**Calculated distance to the site's neighbours and substitution energy of palladium-doped crystals**

For 11 palladium-doped crystals, we calculated the distance to the site's neighbours and substitution energy with PBE, using VASP 6.6.1. The results are collected in the table below.

```
crystal     crystal structure                                                                defect  mean distance to neighbours (Å)  substitution energy (eV)
Al6CuAg                  Pmmm                                            Pd-doped, cell of 32 atoms                            2.778                     -1.28
AlAg                     P2/m                                            Pd-doped, cell of 32 atoms                            2.879                     -0.67
Ca4Ag2PbBi               R-3m                                            Pd-doped, cell of 32 atoms                            3.502                     -0.23
Ni23B6                  Fm-3m                                            Pd-doped, cell of 29 atoms                            2.480                     -0.18
Pt2Rh               CdI2 type  Pd-doped, +1.5% biaxial strain in the (0001) plane, cell of 27 atoms                            2.794                      0.07
Al8CoCuRu2             P4/mmm                                            Pd-doped, cell of 48 atoms                            2.566                      0.37
ZrPtSi                   Pnma                                            Pd-doped, cell of 24 atoms                            2.519                      0.45
NiSi2                fluorite                                            Pd-doped, cell of 24 atoms                            2.463                      0.72
Ti3Ir                   Pm-3n                                            Pd-doped, cell of 32 atoms                            2.835                      0.92
HfTiO4                   Pmma                                            Pd-doped, cell of 24 atoms                            2.026                      8.97
Zr3HfO8                  Immm                                            Pd-doped, cell of 24 atoms                            2.059                      9.81
```

The distance to the site's neighbours ranges from 2.026 Å for Pd-doped HfTiO4 to 3.502 Å for Pd-doped Ca4Ag2PbBi. Broadly, where the substitution energy is higher, the distance to the site's neighbours is smaller. The trend does not hold for Pd-doped Ti3Ir and Pd-doped Ni23B6. Although the substitution energy of Pd-doped Ti3Ir is higher (0.92 eV versus -0.18 eV), its distance to the site's neighbours (2.835 Å) is larger than that of Pd-doped Ni23B6 (2.480 Å). The 3 crystals that contain silver have a mean distance to the site's neighbours of 3.053 Å, compared with 2.468 Å for the rest. The energies below are for neutral defects, where atoms are exchanged with the pure elements.